# A table of degree of spin polarisation near the Fermi level and maximum atomic spin moment for crystals that contain iron

Calculations with r2SCAN+rVV10, carried out in the unnamed code, give the degree of spin polarisation near the Fermi level and maximum atomic spin moment of the 9 crystals that contain iron listed below. The crystal structures had been relaxed beforehand with PBEsol.

| crystal | structure | degree of spin polarisation (%) | max. spin moment of an atom (μB) |
|---|---|---|---|
| BaHfFe2O6 | P4/mmm | 54 | 2.757 |
| FeNi | P4/mmm | 52 | 2.881 |
| MnFe4Co5 | P2/m | 59 | 2.897 |
| FeNi2 | I4/mmm | 52 | 2.908 |
| CaFeSO | P6_3mc | 100 | 3.090 |
| MnFe4Ni5 | P2/m | 49 | 3.343 |
| KLaTaFeO6 | P4mm | 39 | 3.769 |
| MnFe4Pt5 | P2/m | 47 | 3.867 |
| GdFe5 | P6/mmm | 47 | 6.733 |

On the whole, a larger maximum atomic spin moment goes with a lower degree of spin polarisation near the Fermi level in this table. Against this trend, CaFeSO has a larger maximum atomic spin moment than FeNi (3.090 μB and 2.881 μB), but a degree of spin polarisation near the Fermi level that is higher, 100 % as opposed to 52 %.